### Table of net spin moment per atom and Fermi velocity for crystals that contain ruthenium

The following table covers 8 crystals that contain ruthenium. The net spin moment per atom and Fermi velocity given there were calculated in GPAW 26.7.0 with r2SCAN. For the structures themselves, I relied on an earlier relaxation with PBEsol.

| crystal | structure | net moment per atom (μB) | mean Fermi velocity (×10⁵ m/s) |
|---|---|---|---|
| AlCoNiRu | F-43m | 0.70 | 2.575 |
| TiAl2Ru | Heusler | 0.15 | 2.675 |
| Ru3Si | Fm-3m | 0.72 | 2.805 |
| Co2NiRu | P3m1 | 1.02 | 2.916 |
| AlCoCuRu | F-43m | 0.51 | 2.941 |
| AgPd2Ru | Heusler | 0.79 | 3.006 |
| CoRu | P4/nmm | 1.00 | 3.914 |
| FeRu2Sn | Heusler | 1.08 | 4.351 |

The Fermi velocity ranges from 2.575 ×10⁵ m/s for AlCoNiRu to 4.351 ×10⁵ m/s for FeRu2Sn. Crystals with a higher Fermi velocity tend, on the whole, to have a larger net spin moment per atom as well. For AlCoCuRu and Ru3Si the tendency is reversed. The Fermi velocity is 2.941 ×10⁵ m/s for AlCoCuRu and 2.805 ×10⁵ m/s for Ru3Si, while the net spin moment per atom is 0.51 μB and 0.72 μB, so that the net spin moment per atom of AlCoCuRu is smaller despite its higher Fermi velocity. For Co2NiRu and AlCoCuRu, the Fermi velocity hardly differs (2.916 ×10⁵ m/s against 2.941 ×10⁵ m/s), while the net spin moment per atom differs clearly (1.02 μB against 0.51 μB).